Films that contain gallium: ionisation energy and band gap

Below are 9 films that contain gallium with their ionisation energy and band gap. All values come from optB88-vdW calculations run in CP2K. The crystal structures were relaxed beforehand with PBE.

```
crystal             crystal structure    film  ionisation energy (eV)  band gap (eV)
GaAs(110)                 zinc blende  22.4 Å                   5.010          0.422
K3GaP2(110)                      C2/c  21.8 Å                   3.590          0.994
AlGaB2N4(11-20)                  P3m1   4.3 Å                   5.265          1.505
VGaC2(10-10)                   P6_3mc   8.6 Å                   4.016          0.158
AlGaIn2N4(11-20)                 P3m1   8.4 Å                   5.593          0.732
Al4GaSbAs4(11-20)                 R3m   4.1 Å                   5.483          1.828
Al3Ga2SbAs4(11-20)                R3m   4.1 Å                   5.517          1.688
Ga2PN(11-20)                     P3m1   3.6 Å                   5.657          2.261
AlGa4As5(11-20)                   R3m   6.1 Å                   5.089          0.397
```

The band gap mostly follows the ionisation energy. A crystal whose ionisation energy is higher usually also has a larger band gap. Compare AlGa4As5(11-20) and K3GaP2(110): the ionisation energy of AlGa4As5(11-20) is higher (5.089 eV against 3.590 eV), while its band gap of 0.397 eV is smaller than the 0.994 eV of K3GaP2(110). The mean ionisation energy is 5.389 eV for the 5 crystals that contain aluminium and 4.568 eV for all others.